# Computed minimum direct gaps for crystals of four elements

This entry gives the calculated minimum direct gaps for 8 crystals of four elements, obtained with PBE0+D3(BJ) in the unnamed code. The geometries rest on a prior relaxation with r2SCAN, a different method from the one used for the values. Unlike the other columns, the mean atomic mass follows directly from the formula, not from the calculations.

```
crystal     structure  mean atomic mass (u)  minimum direct gap (eV)
AlGa2InSb4        R3m                  96.0                     0.95
AlGa2InAs4        R3m                  72.6                     1.39
AlGa2InP4         R3m                  50.6                     2.46
YGa6InN8         C2/m                  45.9                     1.89
La2YSc3O9      P4/mmm                  43.0                     4.82
YScGa6N8         C2/m                  41.5                     1.94
YAlGa6N8         C2/m                  40.4                     2.30
La2YAl3O9      P4/mmm                  39.4                     5.76
```

The table shows a tendency for the mean atomic mass to be lower when the minimum direct gap is larger. AlGa2InP4 runs against this trend. Its minimum direct gap is larger than that of YScGa6N8 (2.46 eV against 1.94 eV), yet its mean atomic mass is higher (50.6 u against 41.5 u). A further exception involves La2YSc3O9 and YAlGa6N8: La2YSc3O9 has the larger minimum direct gap (4.82 eV against 2.30 eV), yet its mean atomic mass of 43.0 u is higher than the 40.4 u of YAlGa6N8. Among the crystals that contain indium, 4 in number, the minimum direct gap averages 1.67 eV. Among the rest it averages 3.71 eV.